### Density and mean nearest-neighbour distance of selected crystals that contain tin

The table lists the density and mean nearest-neighbour distance of 20 crystals that contain tin, calculated at the HISS level with the unnamed plane-wave code. The mean atomic mass is fixed by the chemical formula and therefore does not depend on the calculations.

```
crystal      structure  density (g/cm³)  mean atomic mass (u)  mean nearest-neighbour distance (Å)
Au5Sn              R32            16.71                   184                                 2.93
SnPb3Te4          C2/m             7.70                   156                                 3.21
Sn2Pb3Se5         R-3m             7.35                   125                                 3.04
CoCuAuSn          Pmmm            12.43                   110                                 2.66
CdAg2SnTe3S         Cc             5.74                   108                                 2.60
CoRu5Sn6          C2/m             9.22                   106                                 2.66
La2SnPbO2         P4mm             7.43                   106                                 2.63
NiAgPd4Sn2        Pmmm            10.95                   104                                 2.77
Mo3Sn            Pm-3n            10.49                   102                                 2.60
La4Sn3PbO4        I4mm             6.97                    99                                 2.62
Zr3Sn           I4/mmm             7.23                    98                                 3.07
MgAg2SnTe3S         Cc             5.22                    97                                 2.59
Ni4AgSn2Sb      I4/mmm             8.66                    88                                 2.54
Sc2FeGe2Sn4     I4/mmm             6.81                    85                                 2.64
Sn2Se3S           Fmm2             5.64                    84                                 2.54
Cu5Sn              R32             8.93                    73                                 2.64
V12AlSn3          Fm-3             7.18                    62                                 2.46
V6GeSn            Pm-3             7.46                    62                                 2.43
V6SiSn            Pm-3             6.91                    57                                 2.34
VSnO4             Cmmm             6.09                    39                                 1.93
```

The mean nearest-neighbour distance ranges from 1.93 Å for VSnO4 to 3.21 Å for SnPb3Te4. With some exceptions, the crystals with a larger mean nearest-neighbour distance also show a higher mean atomic mass. One departure from the trend concerns Zr3Sn and CdAg2SnTe3S: the mean nearest-neighbour distance of Zr3Sn is larger (3.07 Å versus 2.60 Å), yet its mean atomic mass (98 u) is lower than that of CdAg2SnTe3S (108 u).